Calculated values only: densities of states near the Fermi level of 7 crystals of three elements, obtained with Quantum ESPRESSO 7.5 at the LDA level. All calculations start from structures relaxed with PBEsol. Unlike the other columns, the mean atomic mass needs no calculation, only the formula.

| crystal | structure | DOS within 0.2 eV of the Fermi level (states/eV per atom) | mean atomic mass (u) |
|---|---|---|---|
| InCoNi | P3m1 | 1.143 | 77.48 |
| CaAl2Pb2 | P-3m1 | 0.203 | 101.69 |
| In2SbP | R3m | 0.059 | 95.59 |
| Ta3Nb3Si2 | R32 | 1.155 | 109.72 |
| BaCo2Ge2 | I4/mmm | 0.391 | 80.09 |
| NbWO4 | Cmmm | 0.484 | 56.79 |
| Ni2WMo | Pmm2 | 0.846 | 99.29 |

Plotted against each other, density of states near the Fermi level and mean atomic mass show no clear pattern for these crystals.